Point defects in crystals that contain indium: defect formation energy and maximum gap near the Fermi level

The table lists the defect formation energy and maximum gap near the Fermi level of 11 point defects in crystals that contain indium, calculated with PBEsol in GPAW.

| crystal | crystal structure | defect | defect formation energy (eV) | max. gap near the Fermi level (eV) |
|---|---|---|---|---|
| YScInN3 | P3m1 | Y vacancy, cell of 23 atoms | 8.68 | 1.49 |
| In2Ge2O7 | Fd-3m | O vacancy (4-fold site), cell of 43 atoms | 4.13 | 1.38 |
| AlGaInAs3 | Imm2 | Al vacancy, cell of 29 atoms | 3.68 | 0.33 |
| Al3In2SbAs4 | R3m | In vacancy (next to 3 As and 1 Sb), cell of 29 atoms | 3.03 | 0.23 |
| Al3InAs3P | Pm | In-on-Al antisite (next to 4 As), cell of 32 atoms | 0.65 | 1.27 |
| InTlS2 | R-3m | In-on-Tl antisite, cell of 28 atoms | 0.29 | 0.28 |
| InSb3Te3Se3 | – | Te-on-Se antisite (site 2 of 3), sheet, cell of 20 atoms | 0.20 | 0.43 |
| In2SeS | – | S-on-Se antisite, sheet, cell of 36 atoms | -0.16 | 1.76 |
| AlGaIn2As4 | Pmm2 | Al-on-Ga antisite, cell of 32 atoms | -0.26 | 0.30 |
| Y2Sc2InN5 | C2/m | Sc-on-Y antisite, cell of 30 atoms | -0.29 | 0.73 |
| AlIn3PN3 | Pm | P-on-In antisite (site 2 of 3), cell of 32 atoms | -0.75 | 0.30 |

Across this table, maximum gap near the Fermi level and defect formation energy are not clearly related. The highest defect formation energy in the table belongs to the Y vacancy in YScInN3, 8.68 eV, the lowest to the P-on-In antisite in AlIn3PN3, -0.75 eV.

Each defect is neutral, and its energy counts atoms as exchanged with the pure elements.